Crystals that contain molybdenum and their calculated minimum direct gaps

For 12 crystals that contain molybdenum, the minimum direct gaps were calculated with PBEsol, using CP2K, and the results are collected in the table. The structures used here had been relaxed beforehand with a different method, rev-vdW-DF2. The mean atomic mass in the table is not a calculated result but follows directly from the formula.

| crystal | structure | mean atomic mass (u) | minimum direct gap (eV) |
|---|---|---|---|
| WMoTe4 | Pmma | 132 | 0.787 |
| WMoTe4 | P-6m2 | 132 | 0.918 |
| WMoTe4 | C2/m | 132 | 0.939 |
| W2Mo2Te7Se | P3m1 | 128 | 0.821 |
| WMoTeSe3 | P3m1 | 107 | 0.903 |
| WMo3Te5S3 | Pm | 100 | 0.927 |
| WMoSe4 | P-6m2 | 99 | 1.293 |
| Mo2Te2SeS | P3m1 | 93 | 0.360 |
| WMoS4 | P-6m2 | 68 | 1.520 |
| WMoO4 | P-6m2 | 57 | 1.319 |
| WMoO6 | Pmc2_1 | 47 | 2.270 |
| WMo3O12 | Pm | 41 | 2.179 |

As a rule, where the mean atomic mass is higher, the minimum direct gap is smaller. WMoTe4 (C2/m) and Mo2Te2SeS go against this tendency: WMoTe4 (C2/m) has the higher mean atomic mass (132 u against 93 u), yet its minimum direct gap is larger, 0.939 eV against 0.360 eV.